Computed substitution energy and distance to the site's neighbours for a set of nitrogen-doped crystals that contain oxygen

For each of 12 nitrogen-doped crystals that contain oxygen, the substitution energy and distance to the site's neighbours given in the table were obtained from SevenNet-l3i5 calculations carried out with SevenNet.

```
crystal     crystal structure                                                             defect  substitution energy (eV)  mean distance to neighbours (Å)
Ba3Ti2TaO9              P-3m1                                          N-doped, cell of 30 atoms                       2.9                             1.90
La2O3                  P6/mmm  N-doped, +2% biaxial strain in the (0001) plane, cell of 30 atoms                       4.9                             2.46
Ca3SiO5                   R3m                                          N-doped, cell of 27 atoms                       5.4                             1.74
Mg3AlGaO6                 R3m                                          N-doped, cell of 44 atoms                       4.2                             1.84
CdSnO3                    R-3                                          N-doped, cell of 40 atoms                       4.3                             2.15
Ba2ZrTiO6                P4mm                                          N-doped, cell of 40 atoms                       5.0                             1.83
GeSnO4                   Cmmm                                          N-doped, cell of 24 atoms                       4.6                             2.00
ZnO                  P4_2/mnm                                          N-doped, cell of 32 atoms                       4.2                             1.96
ReO3                ReO3 type                                          N-doped, cell of 32 atoms                       3.4                             1.85
MgTa2O6                Pmn2_1                                          N-doped, cell of 36 atoms                       4.9                             1.91
CdO                 rock salt                                          N-doped, cell of 32 atoms                       4.0                             2.38
CuO                  P4_2/mmc                                          N-doped, cell of 32 atoms                       2.8                             1.91
```

The largest distance to the site's neighbours in the table belongs to N-doped La2O3, with 2.46 Å. At the other end of the range lies N-doped Ca3SiO5, with 1.74 Å. No consistent tendency in the substitution energy can be read from the distance to the site's neighbours for this set of crystals. N-doped Ba3Ti2TaO9 and N-doped MgTa2O6 have nearly the same distance to the site's neighbours (1.90 Å and 1.91 Å), yet their substitution energy values differ clearly, at 2.9 eV against 4.9 eV.

Defect energies are given for neutral defects, taking the pure elements as the source and sink of exchanged atoms.